Calculations with r2SCAN+D3(BJ), performed in the unnamed code, yield the outward shift of the neighbours and defect formation energy of the 10 point defects in crystals that contain sulfur listed below.

```json
[
  {"crystal": "WMo2S6", "crystal structure": "–", "defect": "Mo-on-W antisite, sheet, cell of 36 atoms", "mean outward shift of neighbours (Å)": 0.00, "defect formation energy (eV)": -0.186},
  {"crystal": "GeSeS", "crystal structure": "P-3m1", "defect": "S-on-Ge antisite (next to 6 Se), cell of 54 atoms", "mean outward shift of neighbours (Å)": 0.00, "defect formation energy (eV)": 1.323},
  {"crystal": "Zr2SeS3", "crystal structure": "P3m1", "defect": "Se-on-S antisite (site 3 of 3), cell of 54 atoms", "mean outward shift of neighbours (Å)": 0.03, "defect formation energy (eV)": 0.495},
  {"crystal": "Hf4TiSe8S2", "crystal structure": "P3m1", "defect": "S-on-Hf antisite (site 1 of 4), cell of 45 atoms", "mean outward shift of neighbours (Å)": -0.09, "defect formation energy (eV)": 6.089},
  {"crystal": "Ta2PdSe3S3", "crystal structure": "Cm", "defect": "Ta vacancy (next to 3 S and 4 Se), cell of 26 atoms", "mean outward shift of neighbours (Å)": 0.10, "defect formation energy (eV)": 6.268},
  {"crystal": "LuHS", "crystal structure": "P4/nmm", "defect": "H vacancy, cell of 23 atoms", "mean outward shift of neighbours (Å)": 0.00, "defect formation energy (eV)": 1.329},
  {"crystal": "SiGe2SnSe4S4", "crystal structure": "Pm", "defect": "S vacancy (next to 2 Ge and 1 Sn), cell of 23 atoms", "mean outward shift of neighbours (Å)": 0.14, "defect formation energy (eV)": 1.291},
  {"crystal": "Hf2TeSe2S", "crystal structure": "P3m1", "defect": "S-on-Se antisite (site 1 of 2), cell of 24 atoms", "mean outward shift of neighbours (Å)": -0.02, "defect formation energy (eV)": -0.451},
  {"crystal": "MoSeS", "crystal structure": "Cm", "defect": "Mo vacancy (next to 2 S and 4 Se), cell of 23 atoms", "mean outward shift of neighbours (Å)": 0.02, "defect formation energy (eV)": 5.583},
  {"crystal": "Sn2SeS3", "crystal structure": "P-3m1", "defect": "S vacancy, cell of 35 atoms", "mean outward shift of neighbours (Å)": 0.06, "defect formation energy (eV)": 2.225}
]
```

With respect to the outward shift of the neighbours, the extremes are the S vacancy in SiGe2SnSe4S4 at 0.14 Å and the S-on-Hf antisite in Hf4TiSe8S2 at −0.09 Å. For the crystals in the table, the defect formation energy does not follow the outward shift of the neighbours in any evident way. Only neutral defects are treated, and the pure elements serve as the source and sink of the exchanged atoms.